Crystals that contain vanadium compared by degree of spin polarisation near the Fermi level, density of states near the Fermi level and net spin moment per atom

This table covers 9 crystals that contain vanadium. For each, it gives the degree of spin polarisation near the Fermi level, density of states near the Fermi level and net spin moment per atom, calculated with optB86b-vdW in VASP. All geometries had been optimized with PBE before this work.

```
crystal   structure  degree of spin polarisation (%)  DOS within 0.2 eV of the Fermi level (states/eV per atom)  net moment per atom (μB)
V2Te3           R-3                            85.36                                                      1.042                       0.8
VFeCoGe       F-43m                            83.58                                                      0.521                       0.5
VFeIrGe       F-43m                            70.28                                                      0.808                       0.5
VFeNiGe       F-43m                            42.33                                                      1.132                       0.3
HfV2O6        P-3m1                           100.00                                                      0.578                       0.2
Ca2ZrVS6      P-3m1                            48.94                                                      0.389                       0.1
Sr2ZrVS6      P-3m1                            51.18                                                      0.371                       0.1
ZrVPb2S6      P-3m1                            38.21                                                      0.337                       0.1
Ba2ZrVS6      P-3m1                            53.54                                                      0.360                       0.0
```

In most cases, a larger net spin moment per atom goes with a higher density of states near the Fermi level. An exception is VFeCoGe. Its net spin moment per atom of 0.5 μB is larger than the 0.3 μB of VFeNiGe. Its density of states near the Fermi level of 0.521 states/eV per atom is lower than the 1.132 states/eV per atom of VFeNiGe. The mean net spin moment per atom is 0.1 μB among the 4 crystals that contain sulfur and 0.5 μB among the remaining ones.